### Crystals of space group Amm2 compared by Poisson's ratio and bulk modulus

For 12 crystals of space group Amm2, the Poisson's ratio and bulk modulus below were computed with MACE-MPA-0 using MACE. Some of these crystals exist only on paper, and calculations like these do not show which of them can be made.

```
crystal,Poisson's ratio,bulk modulus (GPa)
CdAu2GeTe4,0.41,36.12
Ge7C,0.31,70.98
Mn5ZnIr2,0.20,94.29
Ba3LaTaAl3O12,0.27,147.14
GePN3,0.25,172.87
Nb2Mo2Si5Ge3,0.21,185.78
Ti2Co5Ir,0.33,187.24
V2Mo2Si5Ge3,0.21,192.68
Ta2Mo2Si5Ge3,0.21,194.77
NiIrGe,0.39,210.51
W4Si7Ge,0.23,293.89
WMo5C6,0.31,384.90
```

At the extremes of bulk modulus stand WMo5C6 with 384.90 GPa and CdAu2GeTe4 with 36.12 GPa. No clear link between bulk modulus and Poisson's ratio appears in these values. The bulk modulus hardly separates Nb2Mo2Si5Ge3 (185.78 GPa) from Ti2Co5Ir (187.24 GPa), but the Poisson's ratio does: 0.21 against 0.33. Mean bulk modulus: 239.53 GPa for the 4 crystals that contain molybdenum, 151.63 GPa for the rest.